**Calculated volume per atom and formation energy of crystals of space group C2/m**

For 8 crystals of space group C2/m, the volume per atom and formation energy were calculated with MACE-MPA-0+D3(BJ) using MACE, and the results are collected below. The mean atomic mass is taken from the formulas. It is not an output of the calculations.

| crystal | mean atomic mass (u) | volume per atom (Å³) | formation energy (eV/atom) |
|---|---|---|---|
| TaAs2 | 110.26 | 17.64 | −0.537 |
| Bi4PClO4 | 96.63 | 19.07 | −1.101 |
| CaMg2I6 | 94.45 | 35.80 | −1.589 |
| In4Se3S | 91.03 | 29.56 | −0.528 |
| Y2InN3 | 55.78 | 13.81 | −1.218 |
| LaSc4InN6 | 43.13 | 12.56 | −1.549 |
| Li2TaNbO6 | 38.37 | 11.94 | −2.721 |
| Mg3ZnO4 | 25.29 | 9.47 | −2.605 |

Of all entries, CaMg2I6 has the largest volume per atom, at 35.80 Å³, and Mg3ZnO4 the smallest volume per atom, at 9.47 Å³. The volume per atom is usually larger where the mean atomic mass is higher. Compared with CaMg2I6, TaAs2 has a higher mean atomic mass (110.26 u versus 94.45 u) and yet a smaller volume per atom (17.64 Å³ versus 35.80 Å³).